Calculated values of substitution energy and change in volume per atom for 8 gold-doped crystals follow. Method: PBEsol. Program: unnamed code.

| crystal | crystal structure | defect | substitution energy (eV) | change in volume (%) |
|---|---|---|---|---|
| TiO2 | I4_1/amd | Au-doped, cell of 30 atoms | 11.14 | 2.357 |
| SnPb4Se5 | R-3m | Au-doped, cell of 30 atoms | 1.86 | −1.461 |
| InCuSe2 | I-42d | Au-doped, cell of 32 atoms | 1.53 | −1.147 |
| CaCu2O3 | Pmmn | Au-doped, cell of 48 atoms | 1.31 | 1.284 |
| Zn2Sn2SbAs3 | C2 | Au-doped, cell of 32 atoms | 0.68 | 0.434 |
| PtI2 | P-1 | Au-doped, cell of 36 atoms | 0.46 | 0.378 |
| CaCdGeP2 | P6_3mc | Au-doped, cell of 30 atoms | 0.31 | −1.052 |
| Pd | fcc | Au-doped, cell of 27 atoms | −0.15 | 0.624 |

Knowing the change in volume per atom says little here about the substitution energy.

Each defect is neutral, and its energy is for exchange of atoms with the pure elements.